## Calculated Fermi velocity and volume per atom for crystals with the rock-salt structure

For 8 crystals with the rock-salt structure, the Fermi velocity and volume per atom were calculated at the SCAN level in VASP 6.6.1. The results are tabulated below. Unlike the other columns, the mean atomic mass came directly from the composition.

| crystal | mean atomic mass (u) | mean Fermi velocity (×10⁵ m/s) | volume per atom (Å³) |
|---|---|---|---|
| InTe | 121.21 | 10.043 | 30.03 |
| ScSb | 83.36 | 6.960 | 25.18 |
| SnP | 74.84 | 14.685 | 21.45 |
| ZnSe | 72.18 | 4.534 | 18.68 |
| TiGe | 60.25 | 3.860 | 16.90 |
| TiSi | 37.98 | 3.707 | 16.35 |
| VN | 32.47 | 4.486 | 8.59 |
| AlP | 28.98 | 6.401 | 15.93 |

The highest Fermi velocity in the table belonged to SnP, at 14.685 ×10⁵ m/s, and the lowest to TiSi, at 3.707 ×10⁵ m/s. A higher Fermi velocity mostly went together with a larger volume per atom. Against the tendency, VN shows a higher Fermi velocity than TiSi (4.486 ×10⁵ m/s vs. 3.707 ×10⁵ m/s), while its volume per atom is smaller (8.59 Å³ vs. 16.35 Å³). A pair with almost equal Fermi velocity but distinct volume per atom was ZnSe and VN: 4.534 ×10⁵ m/s and 4.486 ×10⁵ m/s, against 18.68 Å³ and 8.59 Å³.